# Calculated volume per atom and minimum direct gap, crystals that contain oxygen

We calculate volume per atom and minimum direct gap for 9 crystals that contain oxygen with AM05, running SIESTA 5.4.2, and list the results below.

<table>
<tr><th>crystal</th><th>structure</th><th>volume per atom (Å³)</th><th>minimum direct gap (eV)</th></tr>
<tr><td>Li2InRhO4</td><td>P-3m1</td><td>12.7</td><td>0.338</td></tr>
<tr><td>NbNO</td><td>I4_1md</td><td>13.1</td><td>1.360</td></tr>
<tr><td>BaMgHfTiO6</td><td>F-43m</td><td>12.9</td><td>1.628</td></tr>
<tr><td>Mg3ZnGe2O8</td><td>R-3m</td><td>10.3</td><td>2.170</td></tr>
<tr><td>BaSrO2</td><td>R-3m</td><td>19.1</td><td>2.585</td></tr>
<tr><td>LaTa3Pb3O12</td><td>R3m</td><td>13.2</td><td>2.988</td></tr>
<tr><td>Si2SnO6</td><td>C2</td><td>13.9</td><td>3.400</td></tr>
<tr><td>Ba3SrTa2O9</td><td>P-3m1</td><td>15.5</td><td>3.462</td></tr>
<tr><td>Si3GeO8</td><td>P3m1</td><td>18.4</td><td>4.604</td></tr>
</table>

For the minimum direct gap, Si3GeO8 leads the table with 4.604 eV, and Li2InRhO4 comes last with 0.338 eV. The table shows the volume per atom mostly following the minimum direct gap: larger minimum direct gap, larger volume per atom. Mg3ZnGe2O8 and NbNO do not fit the tendency. With the larger minimum direct gap (2.170 eV against 1.360 eV), Mg3ZnGe2O8 still has the smaller volume per atom (10.3 Å³ against 13.1 Å³).